Calculations with PBEsol in the unnamed plane-wave code were carried out for 12 crystals of four elements. The table lists the resulting Drude plasma energy, product of resistivity and mean free path and electron mean free path at 300 K.

```
crystal           Drude plasma energy (eV)  resistivity × mean free path (×10⁻¹⁶ Ω m²)  electron mean free path at 300 K (nm)
TiNbSi3Ge (C2)                         4.2                                       20.71                                  19.05
TaAlCuAg (P4mm)                        4.8                                       14.69                                  14.48
TaWSi2Ge2 (Amm2)                       4.4                                       17.22                                  13.30
HfTaCN (P3m1)                          3.9                                       19.43                                  10.37
Al3NiCuRu (P4mm)                       5.3                                       10.89                                  10.21
NbAlPC (P3m1)                          4.3                                       15.73                                   6.83
TiAlWMo (P4mm)                         3.2                                       16.90                                   6.66
TiTaCN (R3m)                           6.8                                        8.21                                   5.74
ZrTaVN3 (P-6)                          3.2                                       19.13                                   5.38
Ti2NbC2N (I4mm)                        6.0                                        8.68                                   4.80
TaWMoN3 (R3)                           6.3                                        7.26                                   3.00
TiAlCuRh (F-43m)                       3.8                                       10.63                                   2.26
```

The electron mean free path at 300 K ranged from 2.26 nm for TiAlCuRh to 19.05 nm for TiNbSi3Ge. A longer electron mean free path at 300 K mostly went together with a larger product of resistivity and mean free path. The trend did not hold for TaAlCuAg compared with ZrTaVN3. Although TaAlCuAg had the longer electron mean free path at 300 K (14.48 nm versus 5.38 nm), its product of resistivity and mean free path (14.69 ×10⁻¹⁶ Ω m²) was smaller than that of ZrTaVN3 (19.13 ×10⁻¹⁶ Ω m²). Another departure from the tendency was recorded for Al3NiCuRu against TiAlWMo. Although Al3NiCuRu had the longer electron mean free path at 300 K of the two (10.21 nm versus 6.66 nm), its product of resistivity and mean free path was smaller than that of TiAlWMo (10.89 ×10⁻¹⁶ Ω m² versus 16.90 ×10⁻¹⁶ Ω m²). A mean electron mean free path at 300 K of 5.86 nm was found for the 5 crystals that contain nitrogen, compared with 10.40 nm for the remainder.